Table of volume per atom, band gap and formation energy for crystals of space group C2

The following data cover 6 crystals of space group C2. For each, the table gives the volume per atom, band gap and formation energy, calculated with LDA in the unnamed plane-wave code.

| crystal | volume per atom (Å³) | band gap (eV) | formation energy (eV/atom) |
|---|---|---|---|
| Cu3AuSn4 | 18.8 | 0.000 | −0.102 |
| Cu3Au2Sn | 14.6 | 0.000 | −0.017 |
| Cu4AuSn | 13.5 | 0.000 | −0.007 |
| LaYNb2O8 | 12.5 | 3.505 | −3.495 |
| Li2SN2O5 | 10.7 | 1.196 | −1.074 |
| YScAl3GaN6 | 9.8 | 1.638 | −1.440 |

The formation energy and the band gap tend to run in opposite directions here. Where the formation energy is higher, the band gap is mostly smaller. Averaged over the 3 crystals that contain tin, the band gap is 0.000 eV, compared with 2.113 eV for the rest.